The table below gives the shear modulus and maximum zone-centre phonon frequency without LO shift of 13 crystals of space group C2/m, all calculated with PET-MAD-S 1.6 in UPET.

```
crystal     shear modulus (GPa)  max. phonon at Γ, no LO shift (cm⁻¹)
HfTaC2                      156                                658.79
YSc4N5                      151                                618.02
Tl2BiSbTe4                   14                                130.41
Zr2TiNbN4                   122                                515.41
WMoN2                       177                                633.66
Ta3NbC4                     138                                626.13
TiTa2NbC4                   166                                669.73
Ti2WSnS8                     29                                387.79
Ta3Nb2C5                    126                                592.09
V2SeS                        84                                406.77
HfSi2GeO8                   159                                880.13
ZrRu3N4                      91                                633.78
NbW4                        107                                209.75
```

As a tendency, a higher maximum zone-centre phonon frequency without LO shift goes with a higher shear modulus. ZrRu3N4 and YSc4N5 go against this. The maximum zone-centre phonon frequency without LO shift of ZrRu3N4 is higher (633.78 cm⁻¹ against 618.02 cm⁻¹), but its shear modulus is lower (91 GPa against 151 GPa). HfTaC2 and WMoN2 do not fit the tendency either. With 658.79 cm⁻¹, the maximum zone-centre phonon frequency without LO shift of HfTaC2 is higher than the 633.66 cm⁻¹ of WMoN2, but the shear modulus of HfTaC2 is lower, at 156 GPa against 177 GPa. Of the crystals in the table, HfSi2GeO8 has the highest maximum zone-centre phonon frequency without LO shift, 880.13 cm⁻¹, and Tl2BiSbTe4 the lowest maximum zone-centre phonon frequency without LO shift, 130.41 cm⁻¹.